**Crystals that contain selenium and their calculated density, mean nearest-neighbour distance and band gap**

Listed below are the calculated density, mean nearest-neighbour distance and band gap of 10 crystals that contain selenium. All values come from PBE+D3(BJ) calculations carried out in ABINIT.

```
crystal,density (g/cm³),mean nearest-neighbour distance (Å),band gap (eV)
CdSe (P3_221),6.56,2.6321,0.47
Sb4Te5Se (R-3m),6.55,3.0113,0.00
Sb2Te2Se (R-3m),6.46,2.9882,0.00
InSbTeSe2 (R3m),6.35,2.8221,0.31
In2SeS (P-3m1),5.07,2.5976,0.56
Ga4Te2SeS (P3m1),5.05,2.4969,0.48
GeSe2 (Ibam),4.54,2.3936,0.58
Al2Ga2Se3S (P3m1),4.05,2.4245,1.06
SeS2 (C2),3.35,2.1404,1.37
Al4TeSeS2 (P3m1),3.24,2.4387,0.46
```

In most cases, the crystals with a larger mean nearest-neighbour distance are those with a smaller band gap. The tendency does not hold for every pair. For In2SeS, the mean nearest-neighbour distance is larger than for Al4TeSeS2 (2.5976 Å and 2.4387 Å), but the band gap is larger (0.56 eV and 0.46 eV). For Al2Ga2Se3S and Al4TeSeS2, the mean nearest-neighbour distance is nearly equal (2.4245 Å and 2.4387 Å), while the band gap differs markedly (1.06 eV and 0.46 eV).